Calculated energy above the bulk and minimum direct gap of 13 single layers are given below. Method: r2SCAN+D3(BJ). Program: GPAW 26.7.0.

| crystal | energy above the bulk (J/m²) | minimum direct gap (eV) |
|---|---|---|
| Zn3CdCl8 | 0.2 | 5.1 |
| In2SbI | 0.2 | 1.2 |
| GaIn3Se3S | 0.3 | 2.0 |
| In2S3 | 0.3 | 1.6 |
| TiSn2Se3S3 | 0.3 | 0.9 |
| TiSn2S6 | 0.3 | 1.2 |
| Pt2Sn2SeS7 | 0.3 | 2.2 |
| Bi3SbTeSe3S2 | 0.3 | 1.4 |
| HfPtS4 | 0.3 | 1.4 |
| Sb2S2O | 0.4 | 2.2 |
| NbRhTe2Se2 | 0.4 | 0.3 |
| W2Mo2Se3S5 | 0.4 | 1.8 |
| WSe2 | 0.5 | 1.7 |

Minimum direct gap and energy above the bulk show no clear relation in this table.